This table holds calculated values, not measured ones: the net spin moment per atom and degree of spin polarisation near the Fermi level of 7 crystals of space group R3, obtained with PBEsol in VASP. I did not calculate the mean atomic mass. It comes directly from the chemical formula.

```
crystal    net moment per atom (μB)  degree of spin polarisation (%)  mean atomic mass (u)
TiV3O6                        0.121                             38.0                    30
Li2TaOsO6                     0.207                             51.3                    48
Mn3TeO6                       0.502                             66.8                    39
FeIr3Sn4                      0.165                             68.8                   138
LaFe2BiO6                     0.600                            100.0                    56
MnAl3O6                       0.400                            100.0                    23
TiAl3O6                       0.100                            100.0                    22
```

If I sort the crystals by degree of spin polarisation near the Fermi level, the net spin moments per atom show no clear pattern along the list.